Lattice parameter a and bulk modulus for a set of crystals of space group P3m1 that contain carbon

The table lists the lattice parameter a and bulk modulus of 8 crystals of space group P3m1 that contain carbon, calculated with PET-OMat-S in UPET.

| crystal | a (Å) | bulk modulus (GPa) |
|---|---|---|
| TiGeSnC | 3.4624 | 81.98 |
| VGaGeC | 3.1862 | 98.03 |
| TaGeC2 | 3.3146 | 176.60 |
| VWC2 | 3.2499 | 216.19 |
| TaRuCN | 2.9717 | 243.34 |
| TiVCN | 2.8578 | 274.48 |
| HfMo2CN2 | 3.1042 | 279.03 |
| TiTa2WC2N2 | 2.9842 | 289.55 |

In general, the lattice parameter a is smaller where the bulk modulus is higher. HfMo2CN2 and TaRuCN do not follow this trend. HfMo2CN2 has the higher bulk modulus (279.03 GPa against 243.34 GPa), but its lattice parameter a is larger (3.1042 Å against 2.9717 Å).